Point defects in crystals that contain aluminium: density of states near the Fermi level, distance to the site's neighbours and change in volume per atom

The following table presents calculated values of the density of states near the Fermi level, distance to the site's neighbours and change in volume per atom for 7 point defects in crystals that contain aluminium. The calculations were performed in Quantum ESPRESSO with PBEsol.

| crystal | crystal structure | defect | DOS within 0.4 eV of the Fermi level (states/eV per atom) | mean distance to neighbours (Å) | change in volume (%) |
|---|---|---|---|---|---|
| AlAg | P3m1 | 25% Zn | 0.32 | 2.8020 | -1.48 |
| AlGaSbP | R3m | Pb-doped, cell of 28 atoms | 0.16 | 2.7858 | 1.99 |
| AlCu | R-3m | Cd-doped, cell of 32 atoms | 0.31 | 2.7274 | 1.27 |
| Al2Ni | CdI2 type | 5.56% Cd | 0.44 | 2.6164 | 1.75 |
| AlNi | CsCl type | 6.25% Ga | 0.45 | 2.4816 | 0.22 |
| AlGaCO | P3m1 | Si-doped, cell of 36 atoms | 0.09 | 2.3362 | 1.78 |
| Zr2Al4C5 | R-3m | 25% In | 0.16 | 2.2557 | 5.37 |

The density of states near the Fermi level and the change in volume per atom tend to move in opposite directions: crystals with a higher density of states near the Fermi level mostly show a smaller change in volume per atom. Compared with Si-doped AlGaCO, Zr2Al4C5 with 25% In has the higher density of states near the Fermi level (0.16 states/eV per atom against 0.09 states/eV per atom) and nevertheless the larger change in volume per atom (5.37 % against 1.78 %), contrary to the tendency. Among these crystals, the density of states near the Fermi level is highest for AlNi with 6.25% Ga (0.45 states/eV per atom) and lowest for Si-doped AlGaCO (0.09 states/eV per atom).